The table below contains 13 silicon vacancies in crystals that contain silicon, together with their defect formation energy and maximum shift of a host atom as calculated in the unnamed code with r2SCAN.

```
crystal	crystal structure	defect	defect formation energy (eV)	max. shift of a host atom (Å)
LuScSi2O7	C2	Si vacancy, cell of 32 atoms	15.694	0.7
Si3SnC4	P3m1	Si vacancy (site 2 of 3), −1.5% biaxial strain in the (0001) plane, cell of 31 atoms	7.437	0.4
TaSi2C3	P3m1	Si vacancy (site 2 of 4), cell of 47 atoms	6.350	0.5
TiSiC2	Cm	Si vacancy (site 4 of 5), cell of 39 atoms	6.009	1.7
Nb10Si6C	P-31m	Si vacancy, cell of 33 atoms	3.466	0.1
Ti6SiGe2	P-62m	Si vacancy, cell of 53 atoms	3.018	0.3
Co3PdSi8	Cmmm	Si vacancy (next to 4 Co and 6 Si), cell of 23 atoms	2.622	0.1
CoSi	P2_13	Si vacancy, cell of 31 atoms	2.157	0.1
Si4Ge3C	Cm	Si vacancy (site 1 of 4), cell of 31 atoms	1.859	1.8
SrAg2Si2	I4/mmm	Si vacancy, cell of 24 atoms	1.438	0.2
Si4C	C2/m	Si vacancy (site 2 of 4), cell of 29 atoms	1.224	0.7
HfSi	Pnma	Si vacancy, cell of 31 atoms	0.974	0.1
Si5C3	P3m1	Si vacancy (site 3 of 5), cell of 31 atoms	-2.152	0.4
```

There is no clear tendency linking the maximum shift of a host atom to the defect formation energy here. Of all crystals listed, the Si vacancy in LuScSi2O7 has the highest defect formation energy (15.694 eV), while the Si vacancy in Si5C3 has the lowest (-2.152 eV). The defects are neutral, and their energies refer to atoms exchanged with the pure elements.